## Maximum atomic spin moment and Fermi velocity across a set of crystals of three elements

In the following table, 18 crystals of three elements are compared by their maximum atomic spin moment and Fermi velocity. These values come from calculations with LDA in GPAW. The crystal structures used here had been relaxed beforehand with a different method, PBE. The mean atomic mass in the table is not a result of the calculations. It follows directly from the formula of each crystal.

| crystal | structure | max. spin moment of an atom (μB) | mean atomic mass (u) | mean Fermi velocity (×10⁵ m/s) |
|---|---|---|---|---|
| Mn2TeSe | P3m1 | 4.22 | 79.11 | 1.55 |
| Mn2TeSe | P-6m2 | 3.84 | 79.11 | 2.99 |
| MnPtSb | half-Heusler | 3.73 | 123.93 | 6.79 |
| Mn2ZnPt | P4mm | 2.96 | 92.58 | 2.69 |
| MnCoPt | P3m1 | 2.92 | 102.98 | 2.30 |
| Fe2NiPt | Pmmm | 2.65 | 91.37 | 3.81 |
| FeCo2Si | Heusler | 2.57 | 50.45 | 2.29 |
| TiCrN2 | P4/mmm | 2.17 | 31.97 | 4.18 |
| Co2NiRh | P3m1 | 1.73 | 69.87 | 2.66 |
| CoAuC2 | Amm2 | 1.51 | 69.98 | 2.46 |
| FeCoB2 | Amm2 | 0.83 | 34.10 | 2.00 |
| AlCo2Cu | P-6m2 | 0.76 | 52.10 | 2.03 |
| VNiSi | half-Heusler | 0.70 | 45.91 | 1.35 |
| CoNiB2 | P4/mmm | 0.40 | 34.81 | 3.12 |
| CoNiSi2 | Pmm2 | 0.00 | 43.45 | 3.19 |
| Nb2AlCo | F-43m | 0.00 | 67.93 | 2.05 |
| GaCuO2 | P3m1 | 0.00 | 41.32 | 1.36 |
| TaCrN2 | P-3m1 | 0.00 | 65.24 | 3.64 |

The mean maximum atomic spin moment is 3.53 μB for the 5 crystals that contain manganese and 1.02 μB for the others. As a rough trend, the mean atomic mass is higher for crystals whose maximum atomic spin moment is larger. TiCrN2 and Nb2AlCo go against this tendency. TiCrN2 has the larger maximum atomic spin moment of the two (2.17 μB against 0.00 μB), but its mean atomic mass (31.97 u) is lower than that of Nb2AlCo (67.93 u).